Calculated distance to the site's neighbours, maximum gap near the Fermi level and change in volume per atom for point defects in crystals that contain oxygen

For 10 point defects in crystals that contain oxygen, the table gives the distance to the site's neighbours, maximum gap near the Fermi level and change in volume per atom. These values come from calculations with PBEsol, carried out in the unnamed plane-wave code.

| crystal | crystal structure | defect | mean distance to neighbours (Å) | max. gap near the Fermi level (eV) | change in volume (%) |
|---|---|---|---|---|---|
| Ba3MoO6 | C2/m | P-doped, cell of 30 atoms | 2.5636 | 0.7 | 4.159 |
| GdTaO4 | C2/c | P-doped, cell of 24 atoms | 2.4181 | 1.1 | 3.723 |
| GeBi2O5 | Cmc2_1 | Sb-doped, cell of 32 atoms | 1.9927 | 1.3 | 3.022 |
| MgTiGeO5 | Amm2 | Au-doped, cell of 48 atoms | 2.2971 | 1.4 | 1.905 |
| Ti3PbO7 | P2_1/m | Ag-doped, cell of 44 atoms | 2.2772 | 1.6 | −0.673 |
| Mg5ZnO6 | Amm2 | 10% Li | 2.0810 | 2.6 | −1.092 |
| AlBiO3 | R3c | 7.14% Sb | 2.3416 | 2.7 | 0.154 |
| GeO2 | P3_221 | 5.56% F | 1.9365 | 2.9 | 2.844 |
| HfO2 | Pca2_1 | 6.25% H | 2.1950 | 3.4 | −0.362 |
| LaVO4 | P2_1/c | Nb-doped, cell of 24 atoms | 1.8516 | 3.5 | 1.728 |

As a rule, though not a strict one, the crystals with a larger maximum gap near the Fermi level are those with a smaller distance to the site's neighbours. The tendency does not always hold. For AlBiO3 with 7.14% Sb the maximum gap near the Fermi level is 2.7 eV, for Sb-doped GeBi2O5 it is 1.3 eV. The distance to the site's neighbours of AlBiO3 with 7.14% Sb is 2.3416 Å, which is larger than the 1.9927 Å of Sb-doped GeBi2O5. Of all the crystals listed, Nb-doped LaVO4 has the largest maximum gap near the Fermi level (3.5 eV) and P-doped Ba3MoO6 the smallest (0.7 eV).